We calculate the minimum direct gaps of 18 crystals that contain mercury with PBE0@PBE, using GPAW 26.7.0, and collect the values in the table below. The calculations start from crystal structures relaxed with PBEsol. We take the mean atomic mass directly from the formula rather than from the calculations.

| crystal | structure | mean atomic mass (u) | minimum direct gap (eV) |
|---|---|---|---|
| Zn3HgS4 | Pm | 65.6 | 3.0 |
| HgF2 | fluorite | 79.5 | 3.8 |
| LiHgPO4 | Pnma | 43.2 | 4.1 |
| Zn5HgTe5S | Cm | 99.8 | 2.1 |
| MgHgTeSe | R3m | 107.9 | 1.7 |
| MgCdHgS3 | P3m1 | 72.2 | 2.4 |
| Cd3HgSeS3 | P3m1 | 89.1 | 1.9 |
| Rb2HgF4 | I4/mmm | 63.9 | 6.2 |
| ZnCd3HgTe5 | Cm | 124.1 | 1.9 |
| K4HgP2 | R-3m | 59.8 | 2.4 |
| CdHg2Se3 | C2 | 125.1 | 2.0 |
| Rb4HgP2 | R-3m | 86.3 | 2.3 |
| ZnHg2Te3 | C2 | 141.6 | 1.7 |
| K2Hg3Sn2S8 | C2 | 78.3 | 3.6 |
| MgZn6HgS8 | P3m1 | 54.6 | 2.9 |
| CdHgS2 | P-4m2 | 94.3 | 1.9 |
| K2Hg3Ge2S8 | C2 | 72.1 | 3.8 |
| Mg2ZnHgSe4 | Cm | 78.8 | 2.6 |

The mean minimum direct gap is 1.9 eV among the 4 crystals that contain tellurium and 3.1 eV among the others. On the whole, the mean atomic mass falls as the minimum direct gap rises, with some exceptions. An exception is HgF2: its minimum direct gap of 3.8 eV is larger than that of K4HgP2 (2.4 eV), while its mean atomic mass of 79.5 u is higher than that of K4HgP2 (59.8 u).